Calculated formation energy and density for crystals that contain chlorine

This entry collects formation energy and density of 16 crystals that contain chlorine. We calculated everything with PBEsol, using Quantum ESPRESSO.

| crystal | formation energy (eV/atom) | density (g/cm³) |
|---|---|---|
| Cu4Br3Cl (P-43m) | −0.341 | 5.24 |
| NaCu3Ag2Cl6 (P31m) | −0.616 | 4.09 |
| In2CuAgCl8 (P-4) | −0.883 | 3.39 |
| Na2PClO8 (P3) | −1.045 | 1.29 |
| NbNCl (Pmn2_1) | −1.067 | 3.85 |
| CaCoCl5 (C2/c) | −1.309 | 2.97 |
| Li2CuCl3 (P-3m1) | −1.334 | 3.17 |
| K2SnPbCl6 (P4/mmm) | −1.417 | 3.02 |
| Rb2SnBr4Cl2 (I4/mmm) | −1.430 | 3.94 |
| Cs4MnAs2Cl12 (R-3m) | −1.440 | 3.56 |
| Na4ICl3 (Pm-3m) | −1.687 | 2.67 |
| CsSr2AsCl2 (P-6m2) | −1.720 | 3.80 |
| K5NaMnCl8 (Immm) | −1.794 | 2.09 |
| Cs4ICl3 (Im-3m) | −1.902 | 4.26 |
| CaCl2 (fluorite) | −2.443 | 2.54 |
| BaCl2 (P-62m) | −2.637 | 4.09 |

Formation energy and density look unrelated in this set, at least as far as we can tell from the table. Splitting the table: the 4 crystals that contain copper average −0.793 eV/atom in formation energy, the rest −1.658 eV/atom. Cu4Br3Cl comes out with the highest formation energy, −0.341 eV/atom. The lowest formation energy belongs to BaCl2, at −2.637 eV/atom. One caveat: calculations of this type can't tell whether all of these crystals can be made, and some are only on paper.